Tabulated are calculated maximum gap near the Fermi level and defect formation energy (PBEsol, VASP 6.6.1) for 16 point defects in crystals that contain oxygen.

| crystal | crystal structure | defect | max. gap near the Fermi level (eV) | defect formation energy (eV) |
|---|---|---|---|---|
| SiO2 | Pnnm | H interstitial, +0.8% biaxial strain in the (100) plane, cell of 25 atoms | 5.255 | 5.3 |
| YSc3O6 | R3 | Y-on-Sc antisite (site 3 of 3), cell of 40 atoms | 4.242 | 0.4 |
| Zr3HfO8 | Pmm2 | F interstitial, cell of 25 atoms | 3.832 | 0.7 |
| ZrHf3O8 | Pmm2 | Hf vacancy (site 1 of 2), cell of 23 atoms | 3.519 | 17.1 |
| KClO3 | P2_1/m | O vacancy (2-fold site), cell of 39 atoms | 3.495 | 1.2 |
| NaLiTaNbO6 | R3 | Nb vacancy, cell of 39 atoms | 3.083 | 17.2 |
| YTaO4 | P2/c | Ta-on-Y antisite, cell of 24 atoms | 2.925 | 5.7 |
| ZrTiPb2O6 | Cm | Pb vacancy (site 1 of 2), cell of 29 atoms | 2.777 | 4.5 |
| Mg2ZnO3 | I4/mmm | Mg-on-Zn antisite, +0.75% biaxial strain in the (001) plane, cell of 30 atoms | 2.719 | −2.9 |
| Si2GeSnO8 | Imm2 | H interstitial, cell of 37 atoms | 2.479 | 1.9 |
| La2SO2 | P-3m1 | H interstitial, cell of 31 atoms | 2.275 | 1.9 |
| SnPbB2O6 | R-3 | Pb-on-Sn antisite, cell of 40 atoms | 2.020 | 2.7 |
| MgZnO2 | P4/mmm | Mg-on-Zn antisite, −0.75% biaxial strain in the (001) plane, cell of 32 atoms | 1.826 | −2.9 |
| ScInO3 | R3m | Sc vacancy, cell of 34 atoms | 1.792 | 13.3 |
| K2SnO3 | Pnma | O vacancy (next to 1 Sn), cell of 23 atoms | 1.719 | 2.8 |
| MgZn2O3 | P3m1 | Mg-on-Zn antisite (site 3 of 4), cell of 36 atoms | 1.351 | −2.5 |

Maximum gap near the Fermi level and defect formation energy show no clear relation in this table. The 3 crystals that contain magnesium have a mean maximum gap near the Fermi level of 1.965 eV, against 3.032 eV for the rest. The Mg-on-Zn antisite in MgZnO2 and the Sc vacancy in ScInO3 have nearly the same maximum gap near the Fermi level (1.826 eV and 1.792 eV) but clearly different defect formation energies (−2.9 eV and 13.3 eV). Only neutral defects are considered, with atoms exchanged with the pure elements.